Work function and mean nearest-neighbour distance across films that contain silicon

For 8 films that contain silicon, work function and mean nearest-neighbour distance were calculated with PBEsol in the unnamed code and are tabulated below.

| crystal | crystal structure | film | work function (eV) | mean nearest-neighbour distance (Å) |
|---|---|---|---|---|
| Si3C(11-20) | R3m | 4.9 Å | 5.100 | 1.98 |
| CoSi2(110) | fluorite | 9.4 Å | 4.962 | 2.28 |
| PtSi(001) | Pnma | 5.9 Å | 4.794 | 2.44 |
| NiSi(001) | – | 11 Å, Ni at the surface | 4.475 | 2.26 |
| W2MoSiGe5(001) | C2 | 13.5 Å | 4.434 | 2.53 |
| ZrTiSi2(100) | – | 10 Å, Zr at the surface | 3.638 | 2.55 |
| SrSi2(001) | P4_332 | 8.1 Å | 3.626 | 2.62 |
| LaSi2(100) | I4_1/amd | 4.3 Å | 3.010 | 2.55 |

Extremes of mean nearest-neighbour distance: SrSi2(001) at 2.62 Å and Si3C(11-20) at 1.98 Å. Where the mean nearest-neighbour distance is larger, the work function is usually smaller. CoSi2(110) and NiSi(001) run against this trend. The mean nearest-neighbour distance of CoSi2(110) is larger (2.28 Å against 2.26 Å), but its work function is larger (4.962 eV against 4.475 eV).